Crystals that contain antimony: effective hole mass, volume per atom and effective electron mass

For 9 crystals that contain antimony, the table gives the effective hole mass, volume per atom and effective electron mass calculated with r2SCAN in VASP. The mean atomic mass is not a calculated result but follows from the formula.

| crystal | structure | hole mass (mₑ) | volume per atom (Å³) | electron mass (mₑ) | mean atomic mass (u) |
|---|---|---|---|---|---|
| Al2GaSb3 | Imm2 | 0.2 | 29.3 | 0.167 | 81.5 |
| Li6BiSb | P4/mmm | 0.3 | 18.0 | 0.341 | 46.5 |
| CaSbAsO6 | P312 | 3.6 | 12.5 | 0.429 | 37.0 |
| Mg2Ge2SbAs3 | C2 | 0.2 | 26.2 | 0.097 | 67.5 |
| Al2GaIn3Sb6 | P31m | 0.1 | 32.2 | 0.056 | 99.9 |
| Ga4SbAs2P | P-42m | 0.1 | 23.5 | 0.055 | 72.7 |
| SrCa2Sb2 | P-3m1 | 0.5 | 36.7 | 0.596 | 82.3 |
| Al5Sb4As | Cm | 0.2 | 28.1 | 0.328 | 69.7 |
| Ga4In2SbAs3P2 | P1 | 0.1 | 24.6 | 0.054 | 76.4 |

As a rule, a higher mean atomic mass goes with a larger volume per atom in this table, though not in every case. Against the tendency, Ga4SbAs2P has a higher mean atomic mass than Mg2Ge2SbAs3 (72.7 u against 67.5 u) and still a volume per atom that is smaller, 23.5 Å³ against 26.2 Å³. Of all entries, SrCa2Sb2 has the largest volume per atom, at 36.7 Å³, and CaSbAsO6 the smallest, at 12.5 Å³. Averaged over the 3 crystals that contain aluminium, the volume per atom is 29.9 Å³. For the rest it is 23.6 Å³.